### Calculated ionisation energy, electron affinity and minimum direct gap for films with (110) faces

This table holds calculated ionisation energy, electron affinity and minimum direct gap for 16 films with (110) faces. The method was PW91, and the program GPAW. Structural relaxation had been carried out earlier with PBE, not with the method of these calculations.

| crystal | crystal structure | film | ionisation energy (eV) | electron affinity (eV) | minimum direct gap (eV) |
|---|---|---|---|---|---|
| ZnSiP2(110) | I-42d | 13.4 Å | 5.60 | 4.69 | 1.1 |
| SiGe(110) | zinc blende | 6.0 Å, H-capped | 4.70 | 3.05 | 1.6 |
| Li2O(110) | antifluorite | 11.5 Å | 4.88 | 1.47 | 3.4 |
| ZnO(110) | zinc blende | 11.5 Å | 6.07 | 4.97 | 1.1 |
| SiO2(110) | rutile | 12.0 Å | 8.05 | 4.10 | 4.0 |
| SrF2(110) | fluorite | 10.4 Å | 6.51 | 1.14 | 5.4 |
| LiBO2(110) | I-42d | 7.4 Å | 6.53 | 1.13 | 5.6 |
| Ga2AsP(110) | Pmc2_1 | 10.3 Å | 5.14 | 3.88 | 1.3 |
| AlAs(110) | zinc blende | 6.1 Å | 5.40 | 5.04 | 0.6 |
| AgGaS2(110) | I-42d | 4.1 Å | 6.35 | 3.93 | 2.6 |
| InSb(110) | zinc blende | 4.7 Å | 4.67 | 3.59 | 1.4 |
| Cs2PbCl6(110) | Fm-3m | 15.3 Å | 7.34 | 5.95 | 1.4 |
| CdS(110) | zinc blende | 12.6 Å | 6.10 | 4.63 | 1.5 |
| GaN(110) | zinc blende | 6.4 Å | 5.86 | 4.29 | 1.8 |
| Zn3SO2(110) | Cmc2_1 | 15.5 Å | 6.46 | 4.91 | 1.6 |
| InP(110) | – | 8 Å, P at the surface | 5.29 | 4.09 | 1.2 |

In general, the electron affinity is smaller where the minimum direct gap is larger. An exception is found in Zn3SO2(110) and InP(110): the minimum direct gap of Zn3SO2(110) is larger (1.6 eV against 1.2 eV), but its electron affinity of 4.91 eV is larger than the 4.09 eV of InP(110). The mean electron affinity is 4.86 eV among the 3 crystals that contain zinc and 3.56 eV among the remainder.